Crystals of space group R-3m: calculated densities of states near the Fermi level

Listed here are 13 crystals of space group R-3m together with their densities of states near the Fermi level, as calculated in SIESTA 5.4.2 at the PW91 level. These calculations start from structures that had already been relaxed with PBEsol. The mean atomic mass is not a calculated result but follows directly from the formula.

| crystal | DOS within 0.2 eV of the Fermi level (states/eV per atom) | mean atomic mass (u) |
|---|---|---|
| Fe2Co3Ni3 | 1.39 | 58 |
| Mn3Fe2Co3 | 1.25 | 57 |
| Al3Co2Ni2 | 1.07 | 45 |
| Fe2Co3Pt3 | 0.97 | 109 |
| Fe2Co3Pd3 | 0.96 | 76 |
| Ta4Fe2IrOs | 0.81 | 152 |
| HfV3N4 | 0.70 | 48 |
| HfNb3N4 | 0.43 | 64 |
| HfTi3N4 | 0.39 | 47 |
| Zr3Hf2N5 | 0.34 | 70 |
| ZrHf4N5 | 0.32 | 88 |
| Zr3HfN4 | 0.31 | 64 |
| Zr4CN3 | 0.29 | 52 |

The density of states near the Fermi level shows no obvious dependence on the mean atomic mass across the table. The density of states near the Fermi level is highest for Fe2Co3Ni3, at 1.39 states/eV per atom, and lowest for Zr4CN3, at 0.29 states/eV per atom. Splitting the table, the 5 crystals that contain cobalt give a mean density of states near the Fermi level of 1.13 states/eV per atom, while the others give 0.45 states/eV per atom.